Listed below are 7 crystals that contain antimony with their formation energy, density and mean nearest-neighbour distance. These are calculated values, obtained with PBEsol in GPAW.

| crystal | formation energy (eV/atom) | density (g/cm³) | mean nearest-neighbour distance (Å) |
|---|---|---|---|
| Al2GaSb3 (P3m1) | −0.126 | 4.68 | 2.655 |
| Ta3SbO10 (P4mm) | −2.298 | 5.24 | 1.902 |
| In4Sb3N (P-4m2) | 0.153 | 6.11 | 2.600 |
| MgAgSb (half-Heusler) | −0.258 | 6.25 | 2.799 |
| Sb4Te3Se2S (C2/m) | −0.178 | 6.26 | 2.869 |
| AgSbO3 (R-3c) | −0.952 | 7.74 | 2.064 |
| GaPt2Sb (Pmn2_1) | −0.529 | 13.65 | 2.585 |

The mean nearest-neighbour distance is largest for Sb4Te3Se2S and smallest for Ta3SbO10, at 2.869 Å and 1.902 Å. The formation energy and the mean nearest-neighbour distance tend to rise together: crystals with a higher formation energy mostly show a larger mean nearest-neighbour distance. For In4Sb3N and MgAgSb the tendency is reversed. The formation energy is 0.153 eV/atom for In4Sb3N and −0.258 eV/atom for MgAgSb, while the mean nearest-neighbour distance is 2.600 Å and 2.799 Å, so that the mean nearest-neighbour distance of In4Sb3N is smaller despite its higher formation energy.